## Point defects in crystals that contain gallium: maximum gap near the Fermi level, change in volume per atom and distance to the site's neighbours

Below are maximum gap near the Fermi level, change in volume per atom and distance to the site's neighbours for 14 point defects in crystals that contain gallium. The values come from r2SCAN calculations run in VASP 6.6.1.

| crystal | crystal structure | defect | max. gap near the Fermi level (eV) | change in volume (%) | mean distance to neighbours (Å) |
|---|---|---|---|---|---|
| KGaF4 | I-4m2 | Zn-doped, cell of 30 atoms | 5.183 | 0.8 | 1.83 |
| GaP | zinc blende | 12.5% Ge | 0.805 | 0.8 | 2.40 |
| Ga2AsP | P-4m2 | Si-doped, cell of 32 atoms | 1.414 | −0.2 | 2.37 |
| GaAgO2 | R-3m | S-doped, cell of 28 atoms | 1.086 | 4.2 | 2.28 |
| GaInAs2 | P-4m2 | Si-doped, cell of 32 atoms | 0.203 | 0.5 | 2.42 |
| ScAl2GaO6 | R3 | Zn-doped, cell of 40 atoms | 5.021 | 1.6 | 2.09 |
| AlGaSbAs | Pmm2 | Si-doped, cell of 32 atoms | 0.494 | −0.2 | 2.44 |
| GaN | zinc blende | O-doped, cell of 32 atoms | 1.859 | 1.3 | 2.03 |
| GaIn3P4 | R3m | 6.25% Se | 0.691 | 1.7 | 2.66 |
| Mg2Al3GaO8 | Cm | Si-doped, cell of 28 atoms | 3.812 | 1.3 | 1.90 |
| AlGaIn3P5 | Imm2 | 20% Se | 0.829 | 5.3 | 2.68 |
| Al2GaAsP2 | Imm2 | Mg-doped, cell of 30 atoms | 1.650 | 1.0 | 2.53 |
| Al2GaN3 | Pmmm | Pb-doped, cell of 48 atoms | 1.840 | 4.2 | 2.27 |
| Al3Ga3Sb4As2 | Cm | Sn-doped, cell of 24 atoms | 0.319 | −0.1 | 2.62 |

- 5.183 eV for Zn-doped KGaF4 is the largest maximum gap near the Fermi level listed. The smallest is 0.203 eV, for Si-doped GaInAs2.
- The table shows a tendency: a larger distance to the site's neighbours goes mostly with a smaller maximum gap near the Fermi level.
- The tendency does not always hold. For AlGaIn3P5 with 20% Se, the distance to the site's neighbours is larger than for Si-doped GaInAs2 (2.68 Å against 2.42 Å), and still its maximum gap near the Fermi level is larger (0.829 eV against 0.203 eV).
- Also against the tendency: Mg-doped Al2GaAsP2 has a larger distance to the site's neighbours than GaP with 12.5% Ge (2.53 Å and 2.40 Å), while its maximum gap near the Fermi level is larger (1.650 eV and 0.805 eV).
- Mean maximum gap near the Fermi level: 3.306 eV for the 3 crystals that contain oxygen, 1.390 eV for the others.